# Table of calculated distance to the site's neighbours, gap between filled and empty levels and change in volume per atom for arsenic-doped crystals that contain antimony

The table below lists the distance to the site's neighbours, gap between filled and empty levels and change in volume per atom of 8 arsenic-doped crystals that contain antimony, calculated with PBEsol in VASP.

| crystal | crystal structure | defect | mean distance to neighbours (Å) | gap between filled and empty levels (eV) | change in volume (%) |
|---|---|---|---|---|---|
| InSb | wurtzite | As-doped, cell of 36 atoms | 2.679 | 0.00 | −1.2 |
| Al4GaSb3P2 | R3m | As-doped, cell of 30 atoms | 2.530 | 0.24 | 0.7 |
| AlSb | zinc blende | As-doped, cell of 32 atoms | 2.506 | 1.09 | −1.5 |
| In2SbP | P-4m2 | As-doped, cell of 32 atoms | 2.637 | 0.00 | −1.2 |
| CuSbS2 | Pnma | As-doped, cell of 32 atoms | 2.566 | 0.00 | 2.3 |
| Al3InSb4 | P-43m | As-doped, cell of 32 atoms | 2.546 | 0.80 | −1.4 |
| CdSb2O6 | P-31m | As-doped, cell of 27 atoms | 1.868 | 1.54 | −2.2 |
| KMgSb | P6_3mc | As-doped, cell of 24 atoms | 2.632 | 0.47 | −2.1 |

Across the table, the distance to the site's neighbours tends to decrease as the gap between filled and empty levels increases, though not in every case. The tendency does not hold for As-doped Al3InSb4 and As-doped Al4GaSb3P2: with 0.80 eV the gap between filled and empty levels of As-doped Al3InSb4 is larger than the 0.24 eV of As-doped Al4GaSb3P2, while the distance to the site's neighbours of As-doped Al3InSb4, 2.546 Å, is larger than that of As-doped Al4GaSb3P2, 2.530 Å.